**Calculated maximum gap near the Fermi level, distance to the site's neighbours and change in volume per atom of point defects in crystals that contain arsenic**

The following 9 point defects in crystals that contain arsenic were calculated with r2SCAN, using the unnamed plane-wave code. For each crystal the table shows the maximum gap near the Fermi level, distance to the site's neighbours and change in volume per atom.

| crystal | crystal structure | defect | max. gap near the Fermi level (eV) | mean distance to neighbours (Å) | change in volume (%) |
|---|---|---|---|---|---|
| AlGaSbAs | Pmm2 | C-doped, cell of 32 atoms | 0.39 | 2.03 | -3.907 |
| Al4Ga4As5P3 | Pm | Si-doped, cell of 32 atoms | 0.98 | 2.36 | -0.358 |
| Zn2GeSnAs4 | I-4 | Si-doped, cell of 40 atoms | 0.58 | 2.39 | -1.655 |
| Al2Ga2AsP3 | Cm | Si-doped, cell of 32 atoms | 1.40 | 2.40 | -0.039 |
| Ga2SbAs | P-4m2 | Zn-doped, cell of 32 atoms | 0.25 | 2.53 | -0.397 |
| Zn2Si2As3P | C2 | Sn-doped, cell of 48 atoms | 1.43 | 2.56 | 1.524 |
| AlGa2In2As5 | R3m | Cd-doped, cell of 40 atoms | 0.51 | 2.61 | 0.845 |
| Al2GaAs2P | Cm | Te-doped, cell of 36 atoms | 1.75 | 2.68 | 1.809 |
| Al2InSbAs2 | P3m1 | 25% Se | 0.52 | 2.68 | -1.248 |

The maximum gap near the Fermi level ranges from 0.25 eV for Zn-doped Ga2SbAs to 1.75 eV for Te-doped Al2GaAs2P. Crystals with a larger maximum gap near the Fermi level mostly have a larger change in volume per atom as well, though this is a tendency and not a strict rule. Si-doped Al4Ga4As5P3 and Cd-doped AlGa2In2As5 go against this trend. Si-doped Al4Ga4As5P3 has the larger maximum gap near the Fermi level of the two (0.98 eV against 0.51 eV), yet its change in volume per atom (-0.358 %) is smaller than that of Cd-doped AlGa2In2As5 (0.845 %). Averaged over the 4 crystals that contain phosphorus, the maximum gap near the Fermi level is 1.39 eV. For the remaining crystals the mean is 0.45 eV.